Calculated elastic constant C33 and estimated Vickers hardness of crystals of space group P3m1 that contain germanium

This table contains 13 crystals of space group P3m1 that contain germanium. For each, the elastic constant C33 and estimated Vickers hardness were calculated with PET-OMAD-S in UPET 0.3.1.

```
crystal      C33 (GPa)  estimated Vickers hardness (GPa)
SiGe7              139                                 6
Si5Ge              165                                 7
Ge9Sn4C3           156                                 5
SiGe11             139                                 7
Si4Ge3Sn2C3        233                                 8
Si2Ge              160                                 7
Si3GeSn2           121                                 4
Si5Ge4Sn3          132                                 5
GeSn                93                                 3
Si2Ge3C            201                                 8
Si3Ge              180                                 7
Si7GeC8            513                                26
Si3Ge3SnC          190                                 8
```

- The estimated Vickers hardness and the elastic constant C33 tend to rise together: where the estimated Vickers hardness is higher, the elastic constant C33 is mostly higher as well.
- The tendency does not hold for SiGe7 compared with Ge9Sn4C3. Although the estimated Vickers hardness of SiGe7 is higher, at 6 GPa against 5 GPa, its elastic constant C33 of 139 GPa is lower than the 156 GPa of Ge9Sn4C3.
- The 5 crystals that contain carbon have a mean elastic constant C33 of 259 GPa, the others a mean of 141 GPa.
- In the table, the elastic constant C33 of Si7GeC8 (513 GPa) is the highest, and that of GeSn (93 GPa) the lowest.